## Table of density of states near the Fermi level, outward shift of the neighbours and maximum shift of a host atom for point defects in crystals that contain germanium

For 7 point defects in crystals that contain germanium, the density of states near the Fermi level, outward shift of the neighbours and maximum shift of a host atom were calculated with PBEsol, using the unnamed code, and are given in the following table.

```
crystal     crystal structure                                                             defect  DOS within 0.4 eV of the Fermi level (states/eV per atom)  mean outward shift of neighbours (Å)  max. shift of a host atom (Å)
Si3Ge2SnC2               P3m1                C vacancy (next to 3 Si and 1 Sn), cell of 31 atoms                                                      0.189                                -0.061                          0.629
SiGe7Sn2                   Cm                        Sn vacancy (next to 4 Ge), cell of 29 atoms                                                      0.244                                -0.489                          0.618
Si4Ge3C                 P-43m                                 C-on-Si antisite, cell of 64 atoms                                                      0.130                                -0.362                          0.362
Ta2SiGe                  Pmm2                                Ta-on-Ge antisite, cell of 32 atoms                                                      0.440                                 0.011                          0.208
BaSrRh4Ge4               C2/m                         Ge vacancy (site 2 of 2), cell of 29 atoms                                                      0.378                                 0.020                          0.158
ZrTiSiGe                   Pm  Si-on-Ge antisite (next to 2 Si, 5 Ti and 2 Zr), cell of 32 atoms                                                      0.415                                -0.028                          0.050
Si2Ge7Sn                  R3m        Ge-on-Si antisite (next to 3 Ge and 1 Sn), cell of 40 atoms                                                      0.070                                 0.036                          0.045
```

Of all crystals listed, the Ge-on-Si antisite in Si2Ge7Sn has the largest outward shift of the neighbours (0.036 Å) and the Sn vacancy in SiGe7Sn2 the smallest (-0.489 Å). A larger outward shift of the neighbours goes, as a rule, with a smaller maximum shift of a host atom. An exception is the C vacancy in Si3Ge2SnC2 compared with the Sn vacancy in SiGe7Sn2. Although the C vacancy in Si3Ge2SnC2 has the larger outward shift of the neighbours, -0.061 Å against -0.489 Å, its maximum shift of a host atom of 0.629 Å is larger than the 0.618 Å of the Sn vacancy in SiGe7Sn2.